# Computed volume per atom and density for crystals of space group R-3m

I've put the volume per atom and density of 18 crystals of space group R-3m into the table below. The figures come from vdW-DF-C09 calculations run in SIESTA. The mean atomic mass follows from the formula alone and needs no calculation of this kind.

```
crystal   mean atomic mass (u)  volume per atom (Å³)  density (g/cm³)
Sb                         122                30.860             6.55
GaSb                        96                29.581             5.37
Bi2Se3                     131                28.917             7.52
KYSe2                       71                28.099             4.22
In                         115                26.506             7.19
Bi2S3                      103                25.573             6.68
In2Se3                      93                25.183             6.15
GeSb2Se4                    90                24.580             6.10
MgZnTe2                     86                24.558             5.83
LiBiSe2                     93                23.715             6.54
GaHgSe2                    107                21.841             8.14
Ga2Se3                      75                21.703             5.76
GaS                         51                21.584             3.92
Hg4SnS5                    108                21.140             8.49
Li3In2                      50                18.843             4.41
ZrNCl                       47                17.048             4.57
MoCl                        66                16.993             6.42
Li3Ga2                      32                15.044             3.54
```

- The volume per atom ranges from 15.044 Å³ for Li3Ga2 up to 30.860 Å³ for Sb.
- If you compare two crystals, the one with the larger volume per atom usually has the higher mean atomic mass as well.
- There are exceptions, such as KYSe2 compared with Hg4SnS5. The volume per atom is larger for KYSe2, at 28.099 Å³ rather than 21.140 Å³, and yet the mean atomic mass is lower, at 71 u rather than 108 u.
- Although GaHgSe2 and GaS share nearly the same volume per atom, 21.841 Å³ against 21.584 Å³, the mean atomic mass of GaHgSe2 is 107 u and that of GaS is 51 u, a clear difference.